The table below lists the band gap and effective electron mass of 11 crystals that contain tin, as calculated with PBE in SIESTA 5.4.2.

```
crystal             band gap (eV)  electron mass (mₑ)
NbFeSn2O6 (Amm2)             0.30                1.82
GeSn2N4 (P2_1/m)             0.31                0.10
BaLi2SnSe4 (P-42c)           0.67                0.22
SiGe3Sn2N8 (Pm)              1.19                0.22
La2HgSnO6 (R-3)              1.63                0.46
SiSn3C4 (P-43m)              1.64                0.87
HfAl2SnO6 (P4/mmm)           1.67                0.48
MgSnO2 (Imma)                1.76                0.29
Sr2ZrSnO6 (P4mm)             2.21                0.31
ZnAl6SnN8 (Pm)               2.39                0.26
Ca2HfSnO6 (P4/mmm)           2.44                0.31
```

The largest band gap is found for Ca2HfSnO6 and the smallest for NbFeSn2O6. The band gap does not follow the effective electron mass in any evident way here. It is usual for PBE to give band gaps that are smaller than those measured.